Here we turn to 7 crystals of space group Fmm2 that contain boron. Their lattice parameter c, lattice parameter b, degree of spin polarisation near the Fermi level and volume per atom, as calculated with PBE in GPAW 26.7.0, are listed in the table that follows.

| crystal | c (Å) | b (Å) | degree of spin polarisation (%) | volume per atom (Å³) |
|---|---|---|---|---|
| Fe2NiPtB2 | 7.51 | 7.2652 | 29.83 | 10.0 |
| Fe2NiPdB2 | 7.41 | 7.3001 | 28.55 | 9.9 |
| Fe2NiRuB2 | 7.40 | 7.2157 | 29.95 | 9.7 |
| CoNi2PtB2 | 7.31 | 7.2380 | 9.86 | 9.7 |
| MnFe2NiB2 | 7.17 | 7.1663 | 8.66 | 9.1 |
| FeCoNi2B2 | 7.05 | 7.1926 | 38.50 | 8.9 |
| MnCoNi2B2 | 7.03 | 7.2557 | 0.05 | 8.9 |

For the 3 crystals that contain cobalt, the mean volume per atom is 9.2 Å³, and for all the others it is 9.7 Å³. The table suggests that the volume per atom generally follows the lattice parameter c: crystals whose lattice parameter c is larger mostly have a volume per atom that is larger too.